This table covers 10 crystals that contain molybdenum. Its columns give the product of resistivity and mean free path and basal-plane Drude plasma energy. The numbers come from r2SCAN calculations run in the unnamed code. The column with the mean atomic mass needs no calculation. You can get it from the formula alone.

```json
[
  {"crystal": "Ti3Al2Mo (P-3m1)", "resistivity × mean free path (×10⁻¹⁶ Ω m²)": 44.06, "mean atomic mass (u)": 48.9, "basal-plane Drude plasma energy (eV)": 1.6},
  {"crystal": "Ti3MoGe2 (P-3m1)", "resistivity × mean free path (×10⁻¹⁶ Ω m²)": 13.53, "mean atomic mass (u)": 64.1, "basal-plane Drude plasma energy (eV)": 2.9},
  {"crystal": "Ti3MoSi2 (P-3m1)", "resistivity × mean free path (×10⁻¹⁶ Ω m²)": 13.87, "mean atomic mass (u)": 49.3, "basal-plane Drude plasma energy (eV)": 3.1},
  {"crystal": "MoSiC2 (R3m)", "resistivity × mean free path (×10⁻¹⁶ Ω m²)": 20.35, "mean atomic mass (u)": 37.0, "basal-plane Drude plasma energy (eV)": 3.4},
  {"crystal": "Ti3Cu2Mo (P-3m1)", "resistivity × mean free path (×10⁻¹⁶ Ω m²)": 10.41, "mean atomic mass (u)": 61.1, "basal-plane Drude plasma energy (eV)": 3.7},
  {"crystal": "Al4CuMo (I4/mmm)", "resistivity × mean free path (×10⁻¹⁶ Ω m²)": 24.14, "mean atomic mass (u)": 44.6, "basal-plane Drude plasma energy (eV)": 4.2},
  {"crystal": "Ti2Mo (I4/mmm)", "resistivity × mean free path (×10⁻¹⁶ Ω m²)": 6.56, "mean atomic mass (u)": 63.9, "basal-plane Drude plasma energy (eV)": 5.5},
  {"crystal": "Hf2Mo (I4/mmm)", "resistivity × mean free path (×10⁻¹⁶ Ω m²)": 7.52, "mean atomic mass (u)": 151.0, "basal-plane Drude plasma energy (eV)": 5.6},
  {"crystal": "V2Mo (I4/mmm)", "resistivity × mean free path (×10⁻¹⁶ Ω m²)": 5.15, "mean atomic mass (u)": 65.9, "basal-plane Drude plasma energy (eV)": 7.2},
  {"crystal": "Nb2Mo (I4/mmm)", "resistivity × mean free path (×10⁻¹⁶ Ω m²)": 6.32, "mean atomic mass (u)": 93.9, "basal-plane Drude plasma energy (eV)": 7.9}
]
```

A pattern appears when we sort by mean atomic mass. As the mean atomic mass becomes higher, the product of resistivity and mean free path mostly becomes smaller. Some crystals may break the pattern. Be careful with this trend. For Ti3Al2Mo, the mean atomic mass is 48.9 u and the product of resistivity and mean free path is 44.06 ×10⁻¹⁶ Ω m². For MoSiC2, the mean atomic mass is 37.0 u and the product of resistivity and mean free path is 20.35 ×10⁻¹⁶ Ω m². Here the higher mean atomic mass comes with a product of resistivity and mean free path that is larger. A similar mean atomic mass does not mean a similar product of resistivity and mean free path. Ti3Al2Mo has 48.9 u and Ti3MoSi2 has 49.3 u. Yet their product of resistivity and mean free path values are 44.06 ×10⁻¹⁶ Ω m² and 13.87 ×10⁻¹⁶ Ω m².